Computed change in volume per atom, substitution energy and distance to the site's neighbours of sulfur-doped crystals

CP2K 2026.2 calculations at the optB88-vdW level provide the change in volume per atom, substitution energy and distance to the site's neighbours listed here for 6 sulfur-doped crystals.

```
crystal   crystal structure                     defect  change in volume (%)  substitution energy (eV)  mean distance to neighbours (Å)
PdTeSe                 P3m1  S-doped, cell of 27 atoms                  -0.7                    -0.093                             2.51
HfTaSe4               P-3m1  S-doped, cell of 24 atoms                  -0.8                    -0.692                             2.53
In2SbAs               I-42d  S-doped, cell of 32 atoms                   0.3                    -0.484                             2.72
Bi2Te3                 R-3m  S-doped, cell of 35 atoms                  -1.1                    -0.209                             2.81
Sb2TeSe2                R3m  S-doped, cell of 35 atoms                  -0.5                    -0.160                             3.02
PbSe              rock salt  S-doped, cell of 32 atoms                  -0.6                    -0.202                             3.09
```

Substitution energy shows no clear dependence on change in volume per atom here.

Defect energies refer to neutral defects and to atoms exchanged with the pure elements.